### Fermi velocity and density of states near the Fermi level for a set of elemental crystals

Here you find 10 elemental crystals. For each of them, the Fermi velocity and density of states near the Fermi level were calculated with LDA in FLEUR MaX-R8.1, and the table shows the results. The crystal structures were relaxed beforehand with PBE, a different method from the one used for these calculations.

| crystal | structure | mean Fermi velocity (×10⁵ m/s) | DOS within 0.2 eV of the Fermi level (states/eV per atom) |
|---|---|---|---|
| Sn | I4_1/amd | 12.28 | 0.51 |
| Te | Pm-3m | 15.50 | 0.58 |
| Sb | Pm-3m | 15.62 | 0.51 |
| Ni | fcc | 2.68 | 1.80 |
| Ta | fcc | 5.50 | 1.26 |
| Ti | bcc | 2.98 | 2.30 |
| Ge | Pm-3m | 13.86 | 0.49 |
| Se | Pm-3m | 15.74 | 0.51 |
| Ca | fcc | 3.46 | 1.29 |
| As | Pm-3m | 16.25 | 0.43 |

The density of states near the Fermi level and the Fermi velocity tend to move in opposite directions in this table, although not every pair of crystals follows the pattern. Te and Sn go against this tendency. The density of states near the Fermi level is 0.58 states/eV per atom for Te and 0.51 states/eV per atom for Sn, so it is higher for Te, but the Fermi velocity of Te is higher: 15.50 ×10⁵ m/s compared with 12.28 ×10⁵ m/s. The highest Fermi velocity in the table belongs to As and the lowest Fermi velocity to Ni.